**Minimum direct gap and electron affinity calculated for single layers**

Listed below are 14 single layers together with their minimum direct gap and electron affinity. Each value comes from a calculation with optB88-vdW in CP2K 2026.2. All calculations used structures that had been relaxed beforehand with PBE+D3(BJ).

| crystal | minimum direct gap (eV) | electron affinity (eV) |
|---|---|---|
| HfTiS4 | 0.431 | 6.0 |
| Hf2Se3S | 0.773 | 5.2 |
| Re3Se4Cl | 1.347 | 5.2 |
| PtSn2Se2S4 | 1.704 | 5.0 |
| InS | 1.882 | 4.9 |
| ZrHf3N4Cl4 | 2.470 | 4.8 |
| In3Se2S | 1.715 | 4.7 |
| PtS2 | 1.936 | 4.7 |
| PtSe2 | 1.576 | 4.5 |
| GaInTeSe | 1.242 | 4.4 |
| HfBrN | 2.314 | 4.1 |
| As2Te3 | 0.905 | 4.1 |
| GaTe | 1.250 | 3.4 |
| WMoTe4 | 1.171 | 3.0 |

- Of the crystals in the table, HfTiS4 has the largest electron affinity, at 6.0 eV, and WMoTe4 has the smallest, at 3.0 eV.
- There is no clear connection between the minimum direct gap and the electron affinity of these crystals.
- The 4 crystals that contain tellurium have a mean electron affinity of 3.7 eV. For the others, the mean is 4.9 eV.